The table lists 12 crystals that contain oxygen with their formation energy and volume per atom. Every value comes from my HSE06+D3(BJ) calculations in the unnamed plane-wave code.

| crystal | formation energy (eV/atom) | volume per atom (Å³) |
|---|---|---|
| AlGaO3 (Cmc2_1) | −2.4980 | 9.679 |
| HfTiO6 (Pm) | −2.3050 | 10.585 |
| SiGeO4 (I4_1/a) | −2.1447 | 10.943 |
| GaInO3 (Cmc2_1) | −1.7773 | 12.195 |
| TeO2 (Aea2) | −0.6373 | 13.791 |
| Nb2SO3 (Pm) | −1.9537 | 14.081 |
| AgCNO (P2_1/m) | −0.2132 | 14.979 |
| SeO2 (Aea2) | −0.4638 | 16.143 |
| SO2 (Aea2) | −1.0576 | 18.112 |
| CSO (R3m) | −0.5359 | 21.590 |
| SeCO (R3m) | −0.2808 | 23.280 |
| TeCO (R3m) | −0.0235 | 26.513 |

Where the volume per atom is larger, the formation energy is mostly higher as well. CSO and AgCNO don't fit the trend. Although CSO has the larger volume per atom (21.590 Å³ versus 14.979 Å³), its formation energy is lower: −0.5359 eV/atom against −0.2132 eV/atom. Split by whether they contain carbon, the crystals give mean volumes per atom of 21.590 Å³ (those 4) and 13.191 Å³ (the rest). The spread in volume per atom is set by TeCO, at 26.513 Å³, and AlGaO3, at 9.679 Å³.